**Table of degree of spin polarisation near the Fermi level, maximum atomic spin moment, density of states near the Fermi level and Fermi velocity for crystals of two elements**

The table below gives the degree of spin polarisation near the Fermi level, maximum atomic spin moment, density of states near the Fermi level and Fermi velocity of 15 crystals of two elements, as calculated with MS2 in GPAW. Structural relaxation preceded these calculations and was carried out with PBE.

| crystal | structure | degree of spin polarisation (%) | max. spin moment of an atom (μB) | DOS within 0.2 eV of the Fermi level (states/eV per atom) | mean Fermi velocity (×10⁵ m/s) |
|---|---|---|---|---|---|
| CoW3 | Cu3Au type | 15.78 | 1.367 | 0.8 | 4.827 |
| FeTe | NiAs type | 15.88 | 1.470 | 0.9 | 3.176 |
| CoCu | R-3m | 32.36 | 1.814 | 0.5 | 5.838 |
| Fe3Ge | Fm-3m | 34.49 | 2.448 | 0.8 | 3.329 |
| FeCo | CsCl type | 35.12 | 2.974 | 0.5 | 4.936 |
| FeSe | NiAs type | 37.78 | 2.306 | 1.0 | 3.026 |
| MnFe | CsCl type | 50.30 | 1.894 | 0.9 | 3.728 |
| AlFe3 | Fm-3m | 55.73 | 2.338 | 1.0 | 2.691 |
| Fe3Si | Fm-3m | 56.43 | 2.450 | 0.8 | 1.616 |
| Co2Cu | CdI2 type | 57.23 | 1.744 | 0.8 | 3.645 |
| GaFe3 | Fm-3m | 58.71 | 2.425 | 1.0 | 2.655 |
| CoO | rock salt | 71.76 | 2.398 | 2.2 | 1.189 |
| FePd | CsCl type | 73.46 | 3.122 | 1.0 | 3.393 |
| MnRh | CsCl type | 77.77 | 3.521 | 0.7 | 4.439 |
| FeRh | CsCl type | 80.64 | 3.285 | 0.9 | 3.116 |

The Fermi velocity ranges from 1.189 ×10⁵ m/s for CoO to 5.838 ×10⁵ m/s for CoCu. Taken as a whole, the table shows a lower density of states near the Fermi level for crystals whose Fermi velocity is higher. The tendency does not hold for FePd and Fe3Si. With a Fermi velocity of 3.393 ×10⁵ m/s, FePd lies above Fe3Si at 1.616 ×10⁵ m/s, yet the density of states near the Fermi level of FePd is higher, with 1.0 states/eV per atom against 0.8 states/eV per atom.